## Crystals that contain silicon: linear thermal expansion coefficient at 300 K, transverse speed of sound, density and mean nearest-neighbour distance

The table lists linear thermal expansion coefficient at 300 K, transverse speed of sound, density and mean nearest-neighbour distance for 15 crystals that contain silicon, calculated with PBEsol in VASP.

```
crystal,linear thermal expansion at 300 K (×10⁻⁶/K),transverse speed of sound (km/s),density (g/cm³),mean nearest-neighbour distance (Å)
Si3GeO8 (Immm),4.6,6.233,4.8,1.78
Si2P2O (Cmc2_1),4.1,3.852,2.5,1.89
Si7C (P-43m),2.0,5.271,2.5,2.12
MgSiS3 (R-3),9.8,4.008,2.8,2.34
Si3Ge (Fmm2),2.6,3.818,3.0,2.36
TcSi (P2_13),6.3,3.794,7.9,2.38
ZnSiAs2 (I-42d),5.5,3.062,4.7,2.39
Ru4Si3Ge (R3),5.7,3.447,8.8,2.40
PdSi (P2_13),13.6,1.904,8.0,2.56
Li2Al2SiGe (P-4m2),12.3,4.410,2.7,2.56
ZrPtSi (Pnma),7.5,3.195,10.8,2.56
Hf4SiGe3S4 (I-42m),8.7,3.226,9.0,2.61
BaSi2 (CdI2 type),10.5,3.016,4.4,2.70
BaSi (Cmcm),11.8,2.042,4.5,2.92
Ca2Si (antifluorite),13.5,3.555,2.0,3.07
```

The largest linear thermal expansion coefficient at 300 K in the table belongs to PdSi (13.6 ×10⁻⁶/K), the smallest to Si7C (2.0 ×10⁻⁶/K). Crystals with a larger mean nearest-neighbour distance tend to have a larger linear thermal expansion coefficient at 300 K as well, though not in every case.

A departure from this pattern is seen for Ru4Si3Ge and MgSiS3. Their mean nearest-neighbour distances are 2.40 Å and 2.34 Å, so Ru4Si3Ge has the larger mean nearest-neighbour distance, but the linear thermal expansion coefficients at 300 K are 5.7 ×10⁻⁶/K and 9.8 ×10⁻⁶/K, so the linear thermal expansion coefficient at 300 K of Ru4Si3Ge is smaller. For MgSiS3 and Si3Ge, the mean nearest-neighbour distance is nearly equal (2.34 Å against 2.36 Å), whereas the linear thermal expansion coefficient at 300 K differs markedly (9.8 ×10⁻⁶/K against 2.6 ×10⁻⁶/K).